This table lists the densities of states near the Fermi level of 16 crystals of space group P4/mmm, calculated with PBEsol in GPAW 26.7.0. The crystal structures were relaxed beforehand with PBE. Mean atomic masses are derived from the formulas and do not depend on the calculations.

```
crystal    DOS within 0.2 eV of the Fermi level (states/eV per atom)  mean atomic mass (u)
Cs2AlAuI6                                                      0.106                125.12
ReMoO6                                                         0.159                 47.27
Sr2NbSbO6                                                      0.179                 48.59
ScGa5Co                                                        0.302                 64.64
NbAlRu2                                                        0.310                 80.51
NiRuSi4                                                        0.353                 45.35
RuSnPb2O6                                                      0.376                 73.02
AlCd3                                                          0.386                 91.05
Ba2CuTeO2                                                      0.401                 82.97
Al3Ga2Ni5                                                      0.420                 51.39
SrFeNO2                                                        0.438                 37.89
TiTaMo6                                                        0.583                100.56
Al5W3                                                          0.610                 85.80
Al5Mo3                                                         0.722                 52.84
Nb6PdPt                                                        1.052                107.37
Na2PbPN                                                        1.056                 59.63
```

In this table, the density of states near the Fermi level and the mean atomic mass show no clear relation.